The effective hole mass, density and minimum direct gap of 11 crystals of space group P-43m were calculated with r2SCAN in VASP, and the results are collected in the following table.

```
crystal,hole mass (mₑ),density (g/cm³),minimum direct gap (eV)
Li4SO,1.7,1.229,3.55
Y2Mg3P4,0.6,2.583,2.06
Mg3Zn3P4,0.3,3.366,1.17
Al4As3P,0.3,3.395,1.69
Y2Mg3As4,0.5,3.512,2.02
Y2Mg3Sb4,0.4,3.850,1.75
YAl3N4,1.5,3.854,3.72
Sn3P4,0.4,4.510,1.17
Ga3BAs4,0.2,5.324,1.19
Y2Mg3Bi4,0.3,5.395,1.68
Sc2Hg3Sb4,0.1,6.812,0.74
```

The effective hole mass ranges from 0.1 mₑ for Sc2Hg3Sb4 up to 1.7 mₑ for Li4SO. If we order the crystals by effective hole mass, the minimum direct gap mostly increases along the list, so a larger effective hole mass tends to come with a larger minimum direct gap. Sn3P4 and Al4As3P go against this tendency. Sn3P4 has the larger effective hole mass (0.4 mₑ against 0.3 mₑ), yet its minimum direct gap is smaller: 1.17 eV against 1.69 eV. Consider Y2Mg3P4 0.6 mₑ, Y2Mg3As4 0.5 mₑ, Y2Mg3Sb4 0.4 mₑ, Y2Mg3Bi4 0.3 mₑ. Here one element moves down its group while the rest stays the same, and the effective hole mass drops with every step.